# Volume per atom and Fermi velocity for a set of crystals of three elements

The volume per atom and Fermi velocity listed here for 8 crystals of three elements are calculated values (r2SCAN, the unnamed code).

| crystal | structure | volume per atom (Å³) | mean Fermi velocity (×10⁵ m/s) |
|---|---|---|---|
| InBP2 | R-3m | 15.9 | 9.54 |
| GaCuTe2 | P4/mmm | 22.7 | 7.70 |
| MgCuBi | half-Heusler | 21.4 | 7.43 |
| NiPbC | half-Heusler | 15.5 | 5.58 |
| TiNbMo2 | C2/m | 16.3 | 4.71 |
| Ta2BP | R-3m | 14.1 | 4.69 |
| CoNiSn2 | P4/mmm | 15.3 | 4.04 |
| NbCu2Pt | P4/mmm | 14.4 | 3.43 |

The volume per atom ranges from 14.1 Å³ for Ta2BP to 22.7 Å³ for GaCuTe2. Crystals with a higher Fermi velocity tend to have a larger volume per atom. Not every pair fits. Although the Fermi velocity of InBP2 is higher than that of MgCuBi (9.54 ×10⁵ m/s, 7.43 ×10⁵ m/s), its volume per atom, 15.9 Å³, is smaller than the 21.4 Å³ of MgCuBi. If the table is split, the 3 crystals that contain copper come to a mean volume per atom of 19.5 Å³, the rest to 15.4 Å³.